A table of films with (110) faces with their surface energy and mean nearest-neighbour distance

For 10 films with (110) faces, the surface energy and mean nearest-neighbour distance given below were calculated with PET-MAD-S 1.6 using UPET 0.3.1.

| crystal | crystal structure | film | surface energy (J/m²) | mean nearest-neighbour distance (Å) |
|---|---|---|---|---|
| HfCd(110) | P4/nmm | 4.3 Å | 1.48 | 2.970 |
| GaInSe2(110) | P4/mmm | 5.8 Å | 0.21 | 2.680 |
| Hg2TeSe(110) | Pmc2_1 | 3.9 Å | 0.15 | 2.645 |
| AlAs(110) | zinc blende | 10.0 Å | 0.84 | 2.438 |
| PtReTe2S2(110) | Imm2 | 10.2 Å | 0.47 | 2.417 |
| Hf6C5(110) | C2/m | 9.4 Å | 2.85 | 2.179 |
| ZrTi4N5(110) | I4/mmm | 4.3 Å | 1.49 | 2.080 |
| AlBAs2(110) | C2/m | 10.5 Å | 0.97 | 2.072 |
| Ti2N(110) | I4_1/amd | 7.3 Å | 3.07 | 1.993 |
| AlN(110) | rock salt | 7.2 Å | 3.49 | 1.953 |

- Among these crystals, AlN(110) has the smallest mean nearest-neighbour distance, 1.953 Å, while that of HfCd(110) is largest, 2.970 Å.
- The mean nearest-neighbour distance and the surface energy tend to move in opposite directions: a larger mean nearest-neighbour distance usually means a lower surface energy.
- HfCd(110) and PtReTe2S2(110) go against this tendency: HfCd(110) has the larger mean nearest-neighbour distance (2.970 Å against 2.417 Å), yet its surface energy, 1.48 J/m², is higher than that of PtReTe2S2(110), 0.47 J/m².
- Another exception is Hf6C5(110) compared with AlBAs2(110). Although Hf6C5(110) has the larger mean nearest-neighbour distance, 2.179 Å against 2.072 Å for AlBAs2(110), it has a higher surface energy: 2.85 J/m² against 0.97 J/m².